# Crystals that contain antimony and their mean nearest-neighbour distance, formation energy and band gap

This section reports the mean nearest-neighbour distance, formation energy and band gap of 11 crystals that contain antimony. The values were computed at the r2SCAN+D3(BJ) level using VASP 6.6.1. The mean atomic mass requires no calculation of the crystal. It is fixed by the composition.

```
crystal        structure  mean nearest-neighbour distance (Å)  mean atomic mass (u)  formation energy (eV/atom)  band gap (eV)
Sb2I2F11              C2                                 1.99                    47                       −2.17            0.0
AlGaSbP             P3m1                                 2.44                    62                       −0.28            0.0
Sb4Te3Se3             Cm                                 2.91                   111                       −0.22            0.2
BiSbS4                Cm                                 2.38                    76                       −0.37            1.3
SiGeSb2Cl2          Pmm2                                 2.44                    69                        0.03            0.0
BSb          zinc blende                                 2.27                    66                        0.31            0.9
InSbS               C2/m                                 2.63                    90                       −0.46            1.1
NbSbSe4             C2/m                                 2.61                    88                       −0.58            0.0
Sc3SbTe4Se2           Pm                                 2.79                    92                       −1.24            0.8
GaAlSb2               Cm                                 2.65                    85                       −0.20            0.8
Y2Bi2SbCl           P3m1                                 3.03                   125                       −0.69            0.0
```

Crystals with a higher mean atomic mass tend to have a larger mean nearest-neighbour distance as well. BiSbS4 and AlGaSbP run against this tendency. BiSbS4 has the higher mean atomic mass (76 u against 62 u), yet its mean nearest-neighbour distance is smaller (2.38 Å against 2.44 Å). The mean nearest-neighbour distance ranges from 1.99 Å for Sb2I2F11 to 3.03 Å for Y2Bi2SbCl.